Each row gives one of 6 crystals of space group P-62m, with the lattice parameter a and net spin moment per atom calculated with WC in GPAW.

```json
[
  {"crystal": "FeNiP", "a (Å)": 5.7323, "net moment per atom (μB)": 0.405},
  {"crystal": "FeNiAs", "a (Å)": 5.9795, "net moment per atom (μB)": 0.483},
  {"crystal": "FeNiSb", "a (Å)": 6.2451, "net moment per atom (μB)": 0.681},
  {"crystal": "Fe6SiGe2", "a (Å)": 6.4470, "net moment per atom (μB)": 1.337},
  {"crystal": "Fe6SiSn2", "a (Å)": 6.7516, "net moment per atom (μB)": 1.379},
  {"crystal": "Fe6Ge2B", "a (Å)": 6.2546, "net moment per atom (μB)": 1.380}
]
```

Of the crystals listed, Fe6Ge2B has the largest net spin moment per atom, at 1.380 μB, and FeNiP the smallest, at 0.405 μB. In most cases, a crystal with a larger net spin moment per atom also has a larger lattice parameter a.

Fe6Ge2B has a larger net spin moment per atom than Fe6SiGe2 (1.380 μB against 1.337 μB). Its lattice parameter a, at 6.2546 Å, is nevertheless smaller than the 6.4470 Å of Fe6SiGe2. In the series FeNiP 0.405 μB, FeNiAs 0.483 μB, FeNiSb 0.681 μB, one element moves down its group and the net spin moment per atom rises at each step. A mean net spin moment per atom of 0.523 μB holds for the 3 crystals that contain nickel, and one of 1.365 μB for the others.